We calculated the density, bulk modulus, estimated Vickers hardness and transverse speed of sound of 12 crystals that contain antimony with PET-OMAD-S, using UPET 0.3.1, and collected the results in this table. Some of these crystals exist only on paper, and calculations of this kind can't say whether all of them can be made.

<table>
<tr><th>crystal</th><th>structure</th><th>density (g/cm³)</th><th>bulk modulus (GPa)</th><th>estimated Vickers hardness (GPa)</th><th>transverse speed of sound (km/s)</th></tr>
<tr><td>Ga4SbAsP2</td><td>Pm</td><td>4.9</td><td>66.20</td><td>5.61</td><td>2.7</td></tr>
<tr><td>Al5SbAs4</td><td>Imm2</td><td>3.8</td><td>62.88</td><td>5.19</td><td>3.0</td></tr>
<tr><td>Ga2In2SbP3</td><td>Amm2</td><td>4.9</td><td>61.84</td><td>4.49</td><td>2.5</td></tr>
<tr><td>Al6Sb3AsP2</td><td>Cm</td><td>3.7</td><td>61.68</td><td>4.92</td><td>3.0</td></tr>
<tr><td>Al2GaSbAs2</td><td>I-4m2</td><td>4.4</td><td>59.10</td><td>4.88</td><td>2.7</td></tr>
<tr><td>Al2SbAs</td><td>P-4m2</td><td>4.0</td><td>57.77</td><td>4.90</td><td>2.9</td></tr>
<tr><td>Al2SbAs</td><td>R3m</td><td>4.0</td><td>56.68</td><td>4.72</td><td>2.8</td></tr>
<tr><td>In3SbP2</td><td>I-4m2</td><td>5.2</td><td>54.29</td><td>3.52</td><td>2.1</td></tr>
<tr><td>Ga6Sb5As</td><td>Cm</td><td>5.6</td><td>50.03</td><td>4.21</td><td>2.2</td></tr>
<tr><td>GaInSbAs</td><td>Pmm2</td><td>5.6</td><td>49.87</td><td>3.71</td><td>2.1</td></tr>
<tr><td>Al2In2Sb3As</td><td>Pm</td><td>5.0</td><td>48.67</td><td>3.34</td><td>2.1</td></tr>
<tr><td>In5Sb2As3</td><td>I-4m2</td><td>5.6</td><td>47.11</td><td>3.23</td><td>1.9</td></tr>
</table>

Crystals with a higher transverse speed of sound tend to have a lower density. Ga6Sb5As doesn't follow this tendency: its transverse speed of sound is higher than that of In3SbP2 (2.2 km/s against 2.1 km/s), yet its density is higher (5.6 g/cm³ against 5.2 g/cm³).